# Calculated band gap, ionisation energy and in-plane Young's modulus of single layers

Below are 9 single layers with their band gap, ionisation energy and in-plane Young's modulus, all computed with PW91 using GPAW.

```
crystal  band gap (eV)  ionisation energy (eV)  in-plane Young's modulus (N/m)
WTe2              1.05                    4.76                            86.2
MoSe2             1.42                    5.39                           102.6
WSe2              1.53                    5.17                           114.7
MoS2              1.62                    5.99                           122.5
PtO2              1.66                    7.02                           134.0
PtS2              1.73                    6.42                            80.2
WS2               1.80                    5.79                           137.6
GeI2              2.11                    6.03                            23.1
CdI2              2.47                    6.45                            20.8
```

The band gap is largest for CdI2 (2.47 eV) and smallest for WTe2 (1.05 eV). Crystals with a larger band gap tend to have a higher ionisation energy. The tendency fails for GeI2 compared with PtO2. Its band gap is larger (2.11 eV against 1.66 eV), but its ionisation energy is lower (6.03 eV against 7.02 eV). Mean band gap: 1.46 eV for the 3 crystals that contain tungsten, 1.83 eV for the remaining ones.